Calculated band gap and mean nearest-neighbour distance of crystals that contain zinc

Calculations with r2SCAN+rVV10 in the unnamed code gave the band gap and mean nearest-neighbour distance of 7 crystals that contain zinc. The table shows the results. The formula alone gives the mean atomic mass. No calculation is needed for it.

<table>
<tr><th>crystal</th><th>structure</th><th>mean atomic mass (u)</th><th>band gap (eV)</th><th>mean nearest-neighbour distance (Å)</th></tr>
<tr><td>MgZn3O4</td><td>P-4m2</td><td>36</td><td>1.67</td><td>1.9636</td></tr>
<tr><td>MgZn2Si3N6</td><td>Cm</td><td>27</td><td>1.47</td><td>1.7718</td></tr>
<tr><td>Zn2HgS3</td><td>P1</td><td>71</td><td>1.15</td><td>2.3546</td></tr>
<tr><td>ZnSnTe2</td><td>P-6m2</td><td>110</td><td>1.00</td><td>2.7340</td></tr>
<tr><td>Zn2HgSe3</td><td>P1</td><td>95</td><td>0.64</td><td>2.4703</td></tr>
<tr><td>ZnFeC2O6</td><td>R-3</td><td>24</td><td>0.00</td><td>1.4504</td></tr>
<tr><td>ScZnAu</td><td>Cmcm</td><td>102</td><td>0.00</td><td>2.7346</td></tr>
</table>

Crystals with a larger mean nearest-neighbour distance mostly have a higher mean atomic mass as well. ScZnAu and ZnSnTe2 break the pattern. The mean nearest-neighbour distance is 2.7346 Å for ScZnAu and 2.7340 Å for ZnSnTe2. The mean atomic mass is 102 u for ScZnAu and 110 u for ZnSnTe2, so that of ScZnAu is lower. Of all crystals here, ScZnAu has the largest mean nearest-neighbour distance, with 2.7346 Å. At the other end is ZnFeC2O6, with 1.4504 Å.